## Calculated volumes per atom for crystals with the wurtzite structure

The table lists the volumes per atom of 10 crystals with the wurtzite structure, calculated with SCAN+rVV10 in VASP. The column for mean atomic mass is derived from the formula of each crystal and involves no calculation.

```
crystal	mean atomic mass (u)	volume per atom (Å³)
HgSe	140	28.878
HgS	116	25.483
CdSe	96	28.407
InAs	95	27.983
CdO	64	16.251
AsS	53	23.458
GaN	42	11.350
ZnO	41	11.735
MnO	35	13.425
MgS	28	22.323
```

HgSe shows the largest volume per atom in the table (28.878 Å³). The smallest volume per atom belongs to GaN (11.350 Å³). As a rule, the volume per atom rises as the mean atomic mass rises, although individual crystals deviate. The tendency does not hold for GaN and MgS. Although GaN has a higher mean atomic mass (42 u against 28 u), its volume per atom is smaller (11.350 Å³ against 22.323 Å³). Splitting the table, the 3 crystals that contain oxygen give a mean volume per atom of 13.804 Å³ and the others a mean of 23.983 Å³.